**Calculated mean nearest-neighbour distance and work function of films that contain tantalum**

This table holds the mean nearest-neighbour distance and work function that I calculated for 14 films that contain tantalum. The calculations were done with PBEsol in Quantum ESPRESSO 7.5.

```
crystal          crystal structure                     film  mean nearest-neighbour distance (Å)  work function (eV)
TaNb2C3(010)                  Immm                    8.9 Å                               2.1254               3.630
Ta3V2C5(001)                  Immm                   15.3 Å                               2.1261               4.200
TaAlRu2(110)               Heusler                    8.7 Å                               2.5733               4.671
Ta4V(010)                     Fmmm                    9.2 Å                               2.6882               4.866
TaW(010)                      Cmm2                    4.6 Å                               2.6520               4.745
TaWMo(010)                    Amm2                    6.8 Å                               2.7054               4.857
TaP(11-20)                 WC type                   13.1 Å                               2.4887               4.225
Ta2W3(010)                    Fmmm                    6.8 Å                               2.7173               4.920
Ta2CN(11-20)                  P3m1                    8.1 Å                               2.0022               4.170
TaAs2(100)                    C2/m                    8.1 Å                               2.6063               4.692
YTa(001)                         –  10 Å, Ta at the surface                               3.0841               4.244
TaNbW2(010)                      –   9 Å, Nb at the surface                               2.7166               4.736
TiTaSiGe(11-20)                  –   7 Å, Ge at the surface                               2.4968               4.598
TaMo2(100)                    Fmmm                    4.8 Å                               2.5145               4.095
```

The largest mean nearest-neighbour distance in the table belongs to YTa(001) (3.0841 Å), the smallest to Ta2CN(11-20) (2.0022 Å). In most cases I see a larger work function go along with a larger mean nearest-neighbour distance. YTa(001) and TaW(010) are an exception. YTa(001) has the larger mean nearest-neighbour distance (3.0841 Å against 2.6520 Å). Yet its work function is smaller, at 4.244 eV against 4.745 eV.